A table of substitution energy, change in volume per atom and distance to the site's neighbours for tantalum-doped crystals that contain phosphorus

The table below lists the substitution energy, change in volume per atom and distance to the site's neighbours of 6 tantalum-doped crystals that contain phosphorus, all calculated with PET-OMat-S in UPET.

| crystal | crystal structure | defect | substitution energy (eV) | change in volume (%) | mean distance to neighbours (Å) |
|---|---|---|---|---|---|
| HfCu2P2 | P-3m1 | Ta-doped, cell of 30 atoms | 1.82 | −0.88 | 2.63 |
| Hf4BiAsP2 | P-6m2 | Ta-doped, cell of 32 atoms | 1.33 | −0.56 | 2.47 |
| Nb2PC | P6_3/mmc | Ta-doped, cell of 32 atoms | −0.04 | −0.11 | 2.21 |
| MoP2 | P6_3/mmc | Ta-doped, cell of 24 atoms | −0.09 | 0.90 | 2.46 |
| CdGeP2 | I-42d | Ta-doped, cell of 32 atoms | 0.25 | 0.93 | 2.40 |
| BaNaP6 | Cm | Ta-doped, cell of 32 atoms | 1.11 | 1.51 | 2.57 |

When we compare the substitution energy with the distance to the site's neighbours, we see that a higher substitution energy usually comes with a larger distance to the site's neighbours. This does not hold for Ta-doped Hf4BiAsP2 and Ta-doped BaNaP6, though: the substitution energy of Ta-doped Hf4BiAsP2 is higher (1.33 eV compared with 1.11 eV), yet its distance to the site's neighbours is smaller than that of Ta-doped BaNaP6 (2.47 Å compared with 2.57 Å). Of all the crystals in the table, Ta-doped HfCu2P2 has the highest substitution energy (1.82 eV) and Ta-doped MoP2 the lowest (−0.09 eV). For these neutral defects, the energies assume that atoms are exchanged with the pure elements.